This page collects calculated values of static permittivity, elastic constant C44 and elastic constant C13 for 14 crystals of space group P4mm. All calculations were carried out in VASP with PBEsol.

```
crystal,static relative permittivity,C44 (GPa),C13 (GPa)
Mg2ZnCdO4,24.20,76.43,119
CaTaNO2,32.65,59.72,110
Sr2HfTiO6,61.86,83.24,88
Ca2ZrTiO6,25.89,21.61,87
CaNbNO2,23.19,41.11,87
Ti2SnPbO6,49.26,41.57,66
BaSrCu2S2F2,13.47,41.40,55
Sr2Cu2SeSF2,12.97,39.69,52
CsNbO3,29.64,26.87,46
MoTeO6,30.72,63.78,43
SrMg2N2,23.27,6.92,40
Sr2H2BrCl,9.36,25.69,30
Rb2Ca2SbAs,12.76,6.87,14
CsKHCl,6.33,3.30,7
```

In general, the elastic constant C44 rises with the static permittivity, though not in every case. One departure concerns Ca2ZrTiO6 and BaSrCu2S2F2. The static permittivity is 25.89 for Ca2ZrTiO6 and 13.47 for BaSrCu2S2F2, while the elastic constant C44 is 21.61 GPa and 41.40 GPa respectively, so the elastic constant C44 of Ca2ZrTiO6 is lower despite the higher static permittivity. Of all entries, Sr2HfTiO6 shows the highest static permittivity (61.86). At the other end stands CsKHCl, with 6.33. For Sr2Cu2SeSF2 the static permittivity is 12.97 and the elastic constant C44 39.69 GPa. For Rb2Ca2SbAs the values are 12.76 and 6.87 GPa, so only the elastic constant C44 differs appreciably. Averaged over the 3 crystals that contain titanium, the static permittivity is 45.67. The remaining crystals average 19.87.